### Maximum atomic spin moment and mean nearest-neighbour distance of films with (100) faces

Here are 10 films with (100) faces, each with its maximum atomic spin moment and mean nearest-neighbour distance as calculated with PBE in the unnamed code.

| crystal | crystal structure | film | max. spin moment of an atom (μB) | mean nearest-neighbour distance (Å) |
|---|---|---|---|---|
| FeCo(100) | – | 8 Å, Fe at the surface | 2.90 | 2.3980 |
| VW2MoSi8(100) | – | 9 Å, V at the surface | 0.82 | 2.5450 |
| YTiO3(100) | Pnma | 11.4 Å | 0.58 | 2.0341 |
| TiTa3NbC5(100) | – | 9 Å, Ti at the surface | 0.16 | 2.1023 |
| Fe2CoNi(100) | Imm2 | 7.4 Å | 2.89 | 2.4148 |
| CdCoCu4O6(100) | – | 8 Å, Cd at the surface | 2.33 | 1.9255 |
| Mn2SiGe(100) | P2_1 | 13.8 Å | 2.77 | 2.3573 |
| FeMoAs2(100) | Pmn2_1 | 6.7 Å | 2.32 | 2.3985 |
| TiVO4(100) | Pmn2_1 | 8.7 Å | 0.85 | 1.7923 |
| MnFeGe4(100) | I422 | 5.9 Å | 2.24 | 2.4522 |

There is no obvious link between the maximum atomic spin moment and the mean nearest-neighbour distance here. The maximum atomic spin moment of CdCoCu4O6(100) (2.33 μB) is close to that of FeMoAs2(100) (2.32 μB). Their mean nearest-neighbour distance, however, differs clearly, at 1.9255 Å against 2.3985 Å.